Point defects in crystals that contain silicon: maximum shift of a host atom and outward shift of the neighbours

Using LAMMPS 22 Jul 2025 at the rigid-ion Morse level, we obtained the maximum shift of a host atom and outward shift of the neighbours of 13 point defects in crystals that contain silicon, as listed below.

| crystal | crystal structure | defect | max. shift of a host atom (Å) | mean outward shift of neighbours (Å) |
|---|---|---|---|---|
| ZrSiO4 | I4_1/a | Zr-on-Si antisite, cell of 24 atoms | 0.40 | 0.333 |
| BaTiSi3O9 | P-6c2 | Ti-on-Si antisite, cell of 28 atoms | 0.17 | 0.146 |
| SnSiO4 | Cmmm | Sn-on-Si antisite, +1% biaxial strain in the (001) plane, cell of 24 atoms | 0.14 | 0.133 |
| SiGeSn2O8 | P2 | Sn-on-Ge antisite, cell of 48 atoms | 0.13 | 0.105 |
| TiSi3O8 | C2/m | Ti-on-Si antisite (site 2 of 2), cell of 36 atoms | 0.09 | 0.082 |
| TiSi2GeO8 | Immm | Ti-on-Si antisite, cell of 36 atoms | 0.09 | 0.073 |
| Si3GeO8 | P2/m | Ge-on-Si antisite (site 2 of 2), cell of 72 atoms | 0.05 | 0.042 |
| Si2GeSnO8 | Pmmm | Ge-on-Si antisite (site 2 of 2), cell of 36 atoms | 0.05 | 0.038 |
| SiGeO4 | Cmmm | Ge-on-Si antisite, cell of 24 atoms | 0.04 | 0.036 |
| SiGe2SnO8 | P2 | Si-on-Ge antisite (site 1 of 2), cell of 24 atoms | 0.16 | -0.012 |
| MgZnSi2O6 | R3 | Zn-on-Mg antisite, cell of 40 atoms | 0.03 | -0.019 |
| Mg2SiGeO6 | R3 | Si-on-Ge antisite, cell of 40 atoms | 0.08 | -0.035 |
| SiGe3O8 | Immm | Si-on-Ge antisite (site 2 of 2), cell of 36 atoms | 0.05 | -0.037 |

Crystals with a larger outward shift of the neighbours tend to have a larger maximum shift of a host atom as well. One departure from this trend involves the Ti-on-Si antisite in TiSi3O8 and the Si-on-Ge antisite in SiGe2SnO8: although the outward shift of the neighbours of the Ti-on-Si antisite in TiSi3O8 is larger (0.082 Å versus -0.012 Å), its maximum shift of a host atom, 0.09 Å, is smaller than that of the Si-on-Ge antisite in SiGe2SnO8, 0.16 Å.